Calculated density and mean nearest-neighbour distance of crystals of three elements

Listed below are the density and mean nearest-neighbour distance of 9 crystals of three elements, as calculated with PET-OMAD-S using UPET 0.3.1. The column for the mean atomic mass contains no calculated results, since this quantity is determined by the formula.

```
crystal,density (g/cm³),mean nearest-neighbour distance (Å),mean atomic mass (u)
Li6ZnO4 (P4_2/nmc),2.91,1.9200,15.55
Al7InN8 (P3m1),3.90,1.9067,25.98
Sc4SN3 (Pm-3m),4.19,2.3264,31.74
Na2PtH4 (I4/mmm),4.55,1.8881,35.01
ScGaN2 (P-4m2),4.64,2.0035,35.67
NiPdSi2 (Pmn2_1),6.92,2.3369,55.32
SiPbS3 (R3c),4.13,2.2184,66.29
ZnCd4Se5 (Cm),5.62,2.5574,90.99
GaCu2Ir (Heusler),12.69,2.5473,97.26
```

The mean nearest-neighbour distance ranges from 1.8881 Å for Na2PtH4 to 2.5574 Å for ZnCd4Se5. In general, a larger mean nearest-neighbour distance is accompanied by a higher mean atomic mass. Counter to this tendency, the mean atomic mass of Li6ZnO4 (15.55 u) is lower than that of Na2PtH4 (35.01 u), even though the mean nearest-neighbour distance of Li6ZnO4 is larger (1.9200 Å vs 1.8881 Å). An additional case in which the trend is not obeyed is given by Sc4SN3 and ScGaN2. Of the two, the larger mean nearest-neighbour distance is found for Sc4SN3, at 2.3264 Å versus 2.0035 Å, while the mean atomic mass of Sc4SN3 is lower, at 31.74 u versus 35.67 u.